Calculated shear modulus, minimum optical phonon frequency and lattice parameter a for crystals of space group P2/m that contain tellurium

The table lists shear modulus, minimum optical phonon frequency and lattice parameter a for 7 crystals of space group P2/m that contain tellurium. All values were calculated with LDA in CP2K 2026.2.

```
crystal,shear modulus (GPa),min. optical phonon at Γ (cm⁻¹),a (Å)
Ge2Sn4Te3Se3,38,-81.51,7.2927
BiSbTeSe2,28,37.15,7.2123
Bi4Te4SeS,24,41.13,7.3644
Sb4Te4SeS,25,48.48,7.2040
MoSnTe4,23,51.02,6.0645
As4Te4SeS,26,54.18,6.7495
NiSbTe4,19,69.24,5.3215
```

Mostly, the minimum optical phonon frequency is lower in crystals whose lattice parameter a is larger. Bi4Te4SeS and Ge2Sn4Te3Se3 go against this. Bi4Te4SeS has the larger lattice parameter a (7.3644 Å against 7.2927 Å), yet its minimum optical phonon frequency is higher: 41.13 cm⁻¹ against -81.51 cm⁻¹. As4Te4SeS 6.7495 Å, Sb4Te4SeS 7.2040 Å, Bi4Te4SeS 7.3644 Å. Down the group, the lattice parameter a rises at each step.

The table lists imaginary phonon frequencies as negative numbers. Any such value shows that the structure is not stable in this form.